## Log entry: density, maximum zone-centre phonon frequency without LO shift, minimum optical phonon frequency and formation energy of crystals that contain cadmium

I calculated the density, maximum zone-centre phonon frequency without LO shift, minimum optical phonon frequency and formation energy of 9 crystals that contain cadmium with PBE in Quantum ESPRESSO, and the table below lists the results.

| crystal | structure | density (g/cm³) | max. phonon at Γ, no LO shift (cm⁻¹) | min. optical phonon at Γ (cm⁻¹) | formation energy (eV/atom) |
|---|---|---|---|---|---|
| CdAu3 | Cu3Au type | 15.76 | 133.4 | 65.03 | -0.1261 |
| ZnCd3Te4 | P-43m | 5.48 | 154.3 | 35.42 | -0.4464 |
| CaCd2Sb2 | P-3m1 | 5.76 | 156.0 | 45.23 | -0.4651 |
| ZnCd2Te3 | I-4m2 | 5.50 | 168.7 | 34.50 | -0.4426 |
| MgCdTe2 | P3m1 | 4.59 | 235.2 | 33.82 | -0.6612 |
| Cd4SeS3 | P3m1 | 4.79 | 277.3 | 30.70 | -0.6317 |
| CdS | P6_3mc | 4.59 | 280.9 | 34.63 | -0.6439 |
| Al2CdTe4 | spinel | 5.33 | 307.6 | 55.07 | -0.3884 |
| LiCdPO4 | I-4 | 3.71 | 969.9 | 130.89 | -2.0246 |

The density and the maximum zone-centre phonon frequency without LO shift tend to move in opposite directions in this table, although a few rows break the pattern. One exception is Al2CdTe4: its density is higher than that of MgCdTe2 (5.33 g/cm³ against 4.59 g/cm³), yet its maximum zone-centre phonon frequency without LO shift is higher (307.6 cm⁻¹ against 235.2 cm⁻¹). I get the lowest maximum zone-centre phonon frequency without LO shift for CdAu3 (133.4 cm⁻¹) and the highest maximum zone-centre phonon frequency without LO shift for LiCdPO4 (969.9 cm⁻¹).